The table lists minimum direct gaps for 8 crystals that contain germanium, calculated at the r2SCAN level with VASP 6.6.1. All crystal structures are those relaxed with PBE+D3(BJ) before the present runs. The mean atomic mass is not a calculated result but follows from the formula. The calculations cover crystals that may never have been made. They do not show which of them can be prepared.

```
crystal    structure  minimum direct gap (eV)  mean atomic mass (u)
Zr2SiGeO8       Pmm2                     2.19                 34.26
SiGe3C4         P3m1                     1.70                 36.75
GeS2        P4_2/nmc                     1.65                 45.58
GeSnS4          P2/m                     1.35                 53.26
LaYGeI2          R3m                     0.67                110.85
GeSnSe2S2         Pm                     0.64                 68.90
GePbP2          P3m1                     0.60                 85.44
ZrGeTe4       Cmc2_1                     0.39                112.38
```

Where the minimum direct gap is larger, the mean atomic mass is mostly lower. LaYGeI2 and GeSnSe2S2 go against this tendency: LaYGeI2 has the larger minimum direct gap (0.67 eV against 0.64 eV), yet its mean atomic mass is higher (110.85 u against 68.90 u). Among these crystals, the largest minimum direct gap belongs to Zr2SiGeO8 and the smallest minimum direct gap to ZrGeTe4.